## A worked example: band gap, ionisation energy and electron affinity in films with (10-10) faces

Here we look at 8 films with (10-10) faces. For each one, the band gap, ionisation energy and electron affinity were computed with HSE06, using VASP, and the results are collected in the table. The structures used here were relaxed beforehand with PBEsol, another method.

```
crystal           crystal structure                     film  band gap (eV)  ionisation energy (eV)  electron affinity (eV)
InN(10-10)                 wurtzite                    6.1 Å          1.364                   5.738                     4.4
Sc2GaInO6(10-10)              P-3m1                    8.7 Å          3.448                   6.837                     3.4
ZnHgSe2(10-10)               P6_3mc                    7.2 Å          1.521                   5.824                     4.3
HgTe(10-10)                wurtzite                    8.0 Å          1.307                   5.282                     4.0
HgSe(10-10)                wurtzite                   15.1 Å          0.767                   5.712                     4.9
AlAs(10-10)                       –  14 Å, As at the surface          2.147                   5.793                     3.6
MgZnSe2(10-10)               P6_3mc                    7.1 Å          2.621                   6.494                     3.9
LiSbTe2(10-10)                P-3m1                    7.4 Å          1.536                   5.420                     3.9
```

Scanning the band gap column, you will find the largest value for Sc2GaInO6(10-10), at 3.448 eV, and the smallest for HgSe(10-10), at 0.767 eV. A crystal with a larger band gap will, more often than not, have a smaller electron affinity.

Not every pair follows this rule. InN(10-10) has a larger band gap than HgTe(10-10) (1.364 eV against 1.307 eV), yet its electron affinity is larger: 4.4 eV against 4.0 eV. The 3 crystals that contain mercury have a mean band gap of 1.198 eV. For the others the mean is 2.223 eV.